### Computed elastic constant C12 and elastic constant C44 across crystals of three elements

For 9 crystals of three elements, the elastic constant C12 and elastic constant C44 were calculated with PBEsol using SIESTA, and the results are given below.

| crystal | structure | C12 (GPa) | C44 (GPa) |
|---|---|---|---|
| Na3AsSe4 | I-43m | 15.77 | 8.02 |
| Na3BiSe4 | I-43m | 17.91 | 9.35 |
| Li2TlPb | Heusler | 28.64 | 23.12 |
| LiMgBi | half-Heusler | 19.17 | 24.08 |
| ZrSiO4 | F-43m | 97.22 | 24.63 |
| HfSiO4 | F-43m | 101.76 | 28.41 |
| TiSiO4 | F-43m | 103.71 | 33.23 |
| In5As2N3 | I-4m2 | 63.17 | 33.90 |
| TiTaRu2 | P4/mmm | 172.12 | 97.79 |

The highest elastic constant C12 in the table belongs to TiTaRu2 (172.12 GPa), the lowest to Na3AsSe4 (15.77 GPa). As a tendency, the elastic constant C44 grows with the elastic constant C12 across these crystals. The tendency does not hold for HfSiO4 and In5As2N3. With 101.76 GPa against 63.17 GPa, HfSiO4 leads in elastic constant C12, while its elastic constant C44 of 28.41 GPa is lower than the 33.90 GPa of In5As2N3. The 3 crystals that contain oxygen have a mean elastic constant C12 of 100.90 GPa, the others a mean of 52.80 GPa. Replacing one element by the next in its group does not move the elastic constant C12 in one direction: TiSiO4 103.71 GPa, ZrSiO4 97.22 GPa, HfSiO4 101.76 GPa.